Below are the substitution energy and maximum gap near the Fermi level of 15 point defects in crystals that contain oxygen. All values were calculated with r2SCAN, using the unnamed plane-wave code.

```
crystal    crystal structure                      defect  substitution energy (eV)  max. gap near the Fermi level (eV)
MgZn6CdO8                 Cm   P-doped, cell of 32 atoms                      4.73                               0.579
MgZnO2                  P3m1  Al-doped, cell of 32 atoms                     -2.27                               2.010
Ca2Ga2O5                Ima2  Se-doped, cell of 36 atoms                      5.18                               2.539
LiNbO3                   R3c  Lu-doped, cell of 40 atoms                      3.67                               2.600
BaO                NiAs type  Rb-doped, cell of 36 atoms                      3.88                               3.021
Na7Al3O8                 P-1  Si-doped, cell of 36 atoms                      1.58                               3.214
Mg5Zn2O7                C2/m  In-doped, cell of 42 atoms                      2.69                               3.281
MgO                rock salt  As-doped, cell of 54 atoms                      9.04                               3.576
BaY2O4                spinel  Rb-doped, cell of 56 atoms                      4.95                               3.927
LaTaO4                Cmc2_1  Hf-doped, cell of 24 atoms                      1.83                               3.962
SrZrO3                  Pnma  Ta-doped, cell of 40 atoms                      2.61                               4.075
MgGeO3                   R-3  Ga-doped, cell of 40 atoms                      4.94                               4.168
LaNbO4                I4_1/a  Ge-doped, cell of 48 atoms                      6.44                               4.489
Y2O3                   P-3m1  Sc-doped, cell of 45 atoms                      0.37                               4.627
Mg2SiO4                P-3m1  In-doped, cell of 42 atoms                      7.74                               4.834
```

The substitution energy ranges from -2.27 eV for Al-doped MgZnO2 to 9.04 eV for As-doped MgO. No clear connection between the substitution energy and the maximum gap near the Fermi level can be seen here. Averaged over the 3 crystals that contain zinc, the substitution energy is 1.72 eV. Averaged over the others, it is 4.35 eV.

Convention: neutral defects, with energies for atoms exchanged with the pure elements.